Table of density, formation energy and lattice parameter a for crystals of space group Fm-3m that contain iodine

The table below lists the density, formation energy and lattice parameter a of 10 crystals of space group Fm-3m that contain iodine, as calculated with PBE in Quantum ESPRESSO.

| crystal | density (g/cm³) | formation energy (eV/atom) | a (Å) |
|---|---|---|---|
| LiPb2IO6 | 8.09 | −0.9666 | 8.0869 |
| NaPb2IO6 | 7.70 | −0.9082 | 8.2877 |
| RbPb2IO6 | 7.07 | −0.7064 | 8.7907 |
| KPb2IO6 | 7.06 | −0.8002 | 8.6034 |
| Rb2WI6 | 4.84 | −0.7951 | 11.5302 |
| K2PtI6 | 4.67 | −0.8873 | 11.3781 |
| K2ReI6 | 4.47 | −0.7565 | 11.5118 |
| Cs2SnI6 | 4.35 | −1.0574 | 12.0473 |
| Na2YAuI6 | 4.19 | −0.9761 | 12.0077 |
| Rb2SnI6 | 4.17 | −1.0111 | 11.8722 |

The lattice parameter a ranges from 8.0869 Å for LiPb2IO6 to 12.0473 Å for Cs2SnI6. In general, a higher density goes together with a smaller lattice parameter a.

Compare Cs2SnI6 with Rb2SnI6. The density is higher for Cs2SnI6 (4.35 g/cm³, against 4.17 g/cm³), while the lattice parameter a of Cs2SnI6 is larger (12.0473 Å, against 11.8722 Å). A mean lattice parameter a of 8.4422 Å is found for the 4 crystals that contain lead, compared with 11.7246 Å for the rest.